# Effective electron mass, effective hole mass and band gap of crystals that contain aluminium

This page collects the calculated effective electron mass, effective hole mass and band gap of 11 crystals that contain aluminium, obtained with r2SCAN in VASP 6.6.1.

| crystal | structure | electron mass (mₑ) | hole mass (mₑ) | band gap (eV) |
|---|---|---|---|---|
| Al4Br7 | R-3m | 0.50 | 2.6 | 2.7 |
| TaNbAl2O8 | Cmmm | 0.94 | 1.6 | 2.0 |
| Li3AlGa2O6 | P-31m | 0.48 | 1.2 | 5.4 |
| YAl2In2N5 | I-4m2 | 0.20 | 0.8 | 1.3 |
| AlCuS2 | R-3m | 0.39 | 0.7 | 1.8 |
| Y7AlN8 | Cm | 0.52 | 0.5 | 1.6 |
| Al2GaIn3N6 | P3m1 | 0.14 | 0.5 | 0.6 |
| Al4P3N | R3m | 0.23 | 0.4 | 0.9 |
| AlB2SbP2 | P3m1 | 0.36 | 0.3 | 0.6 |
| AlGa2As3 | Cm | 0.08 | 0.2 | 1.2 |
| AlIn3SbAsP2 | Ima2 | 0.07 | 0.1 | 0.5 |

Li3AlGa2O6 has the largest band gap in the table, 5.4 eV, and AlIn3SbAsP2 the smallest band gap, 0.5 eV. Band gap and effective hole mass mostly rise together: a larger band gap usually means a larger effective hole mass. AlGa2As3 and Al2GaIn3N6 are an exception. With 1.2 eV against 0.6 eV, AlGa2As3 has the larger band gap, yet its effective hole mass of 0.2 mₑ is smaller than the 0.5 mₑ of Al2GaIn3N6. The band gap averages 0.7 eV among the 3 crystals that contain phosphorus and 2.1 eV among the rest.